Surface energy and mean nearest-neighbour distance of films with (110) faces from calculation

Below are 8 films with (110) faces. For each one, LAMMPS calculations at the Stillinger-Weber level give the surface energy and mean nearest-neighbour distance shown.

```
crystal    crystal structure    film  surface energy (J/m²)  mean nearest-neighbour distance (Å)
HgTe(110)        zinc blende   7.0 Å                  0.422                               2.7971
HgSe(110)        zinc blende   6.6 Å                  0.532                               2.6344
CdTe(110)        zinc blende  11.7 Å                  0.551                               2.8174
HgS(110)         zinc blende   6.3 Å                  0.662                               2.5366
ZnTe(110)        zinc blende   6.4 Å                  0.720                               2.6421
CdS(110)         zinc blende   6.2 Å                  0.919                               2.5266
ZnSe(110)        zinc blende  15.9 Å                  0.950                               2.4547
ZnS(110)         zinc blende  11.4 Å                  1.192                               2.3394
```

ZnS(110) has the highest surface energy in the table, 1.192 J/m², and HgTe(110) has the lowest, 0.422 J/m². Sort the table by surface energy, and the mean nearest-neighbour distance mostly decreases along it.

CdTe(110) does not fit this tendency: its surface energy is higher than that of HgTe(110) (0.551 J/m² against 0.422 J/m²), yet its mean nearest-neighbour distance is larger, 2.8174 Å against 2.7971 Å. If you average the surface energy over the 3 crystals that contain zinc, you get 0.954 J/m². For the remaining crystals you get 0.617 J/m².